**Table: change in volume per atom, density of states near the Fermi level and distance to the site's neighbours of point defects in crystals that contain germanium**

Below are the change in volume per atom, density of states near the Fermi level and distance to the site's neighbours of 8 point defects in crystals that contain germanium. All values come from PBE calculations run in GPAW.

| crystal | crystal structure | defect | change in volume (%) | DOS within 0.4 eV of the Fermi level (states/eV per atom) | mean distance to neighbours (Å) |
|---|---|---|---|---|---|
| Nb5Ge3 | I4/mcm | 8.33% Bi | 2.165 | 0.488 | 2.81 |
| SiGe2C | Pmm2 | Al-doped, cell of 32 atoms | 4.989 | 0.180 | 2.46 |
| GeSn | P3m1 | Sb-doped, cell of 24 atoms | 2.438 | 0.188 | 2.78 |
| Si2GeC | Pmn2_1 | 25% B | 1.799 | 0.098 | 2.00 |
| Ti3TaSi3Ge | Pmm2 | 16.7% Zr, −1.2% biaxial strain in the (001) plane | 1.296 | 0.560 | 2.84 |
| SiGe2Pb | R3m | 14.3% Ga | -2.743 | 0.167 | 2.48 |
| SiGe2Sn3 | P3m1 | 25% P | -0.049 | 0.188 | 2.63 |
| Si5Ge2C | R3m | Ga-doped, cell of 32 atoms | -0.121 | 0.126 | 2.38 |

In general, a higher density of states near the Fermi level goes with a larger distance to the site's neighbours in this table. The tendency does not hold for Al-doped SiGe2C and SiGe2Pb with 14.3% Ga. Although Al-doped SiGe2C has a higher density of states near the Fermi level (0.180 states/eV per atom against 0.167 states/eV per atom), its distance to the site's neighbours is smaller (2.46 Å against 2.48 Å).